We calculate density and minimum optical phonon frequency for 13 crystals of space group Imm2 that contain oxygen with MACE-MPA-0+D3(BJ), using MACE 0.3.16, and list them below. Mean atomic masses come from the chemical formulas, not from the calculations.

```
crystal    mean atomic mass (u)  density (g/cm³)  min. optical phonon at Γ (cm⁻¹)
ZrAl2PbO6                    45             6.92                           -200.6
TiAl2PbO6                    41             6.48                           -194.4
HfAl2PbO6                    54             8.28                           -176.0
ScPb2BiO6                    76             8.58                           -107.9
Al2SnPbO6                    48             7.25                            -86.3
BaCaTi2O6                    37             5.02                            -79.5
YScAl2O6                     28             4.78                            -78.0
Li2Bi2SO3                    64             5.78                            -74.3
ZnCdSn2O4                    60             5.86                            -35.9
Mg3Zn4O7                     32             4.41                             58.0
Mg4Zn3O7                     29             5.00                            104.2
NaNO2                        17             2.15                            137.6
LiNO2                        13             2.14                            154.3
```

At the top in minimum optical phonon frequency stands LiNO2 with 154.3 cm⁻¹, at the bottom ZrAl2PbO6 with -200.6 cm⁻¹. Across the table, minimum optical phonon frequencies and densities mostly move in opposite directions. Not every pair follows the rule. The minimum optical phonon frequency of ScPb2BiO6 is higher than that of ZrAl2PbO6, -107.9 cm⁻¹ against -200.6 cm⁻¹, yet its density, 8.58 g/cm³, is higher than that of ZrAl2PbO6, 6.92 g/cm³. Negative entries in the table mark imaginary frequencies. They show that this form of the structure is not stable.